In the table I have put together the minimum optical phonon frequency and formation energy of 6 crystals of space group P-6m2. I calculated every value myself in UPET 0.3.1 at the PET-OMat-S level.

```
crystal    min. optical phonon at Γ (cm⁻¹)  formation energy (eV/atom)
Li6TeC                               -95.4                       -0.13
TaNbCo4                               41.8                       -0.18
Hf4AlInC2                             46.0                       -0.74
Ti4PdSi                               63.1                       -0.46
Sc2MnSiN4                             80.0                       -0.84
Mn2SiSn                               88.8                       -0.06
```

I also checked whether the formation energy depends on the minimum optical phonon frequency, but the values in the table show no clear link. At the top of the range for formation energy is Mn2SiSn with -0.06 eV/atom, and at the bottom is Sc2MnSiN4 with -0.84 eV/atom. Some frequencies in the table are negative. These are imaginary frequencies, and they show that the structure is not stable as it is.